A comparison of films with (100) faces by minimum direct gap, ionisation energy and electron affinity

For this report I calculated the minimum direct gap, ionisation energy and electron affinity of 9 films with (100) faces with PBEsol, using VASP, and the results are collected in the table.

```
crystal         crystal structure    film  minimum direct gap (eV)  ionisation energy (eV)  electron affinity (eV)
Mg3H2Cl4(100)              I4/mmm   3.6 Å                     4.28                   7.369                    3.10
La2AlGaO6(100)               I4/m  10.8 Å                     3.35                   6.221                    2.92
ZrGeO4(100)                 I-4m2   5.7 Å                     2.79                   6.407                    3.74
Zn3SeS2(100)                 Imm2   3.9 Å                     2.70                   5.970                    3.27
SnO2(100)                  rutile   7.1 Å                     1.73                   8.001                    6.39
ScBS3(100)                  I-4m2   3.4 Å                     1.17                   5.684                    4.52
Ga3Bi2P(100)                 Imm2   8.5 Å                     0.69                   4.424                    3.87
HfSnS4(100)                  P2_1  18.6 Å                     0.62                   6.457                    5.84
MgCuO2(100)                Pmn2_1   6.6 Å                     0.60                   5.683                    5.24
```

As far as I can see, the electron affinity tends to be smaller where the minimum direct gap is larger, with some exceptions. I noticed at least one case that does not fit. With 1.73 eV, the minimum direct gap of SnO2(100) is larger than the 0.69 eV of Ga3Bi2P(100), but the electron affinity of SnO2(100) is larger, at 6.39 eV against 3.87 eV. At the top of the range for minimum direct gap is Mg3H2Cl4(100) with 4.28 eV, and at the bottom is MgCuO2(100) with 0.60 eV.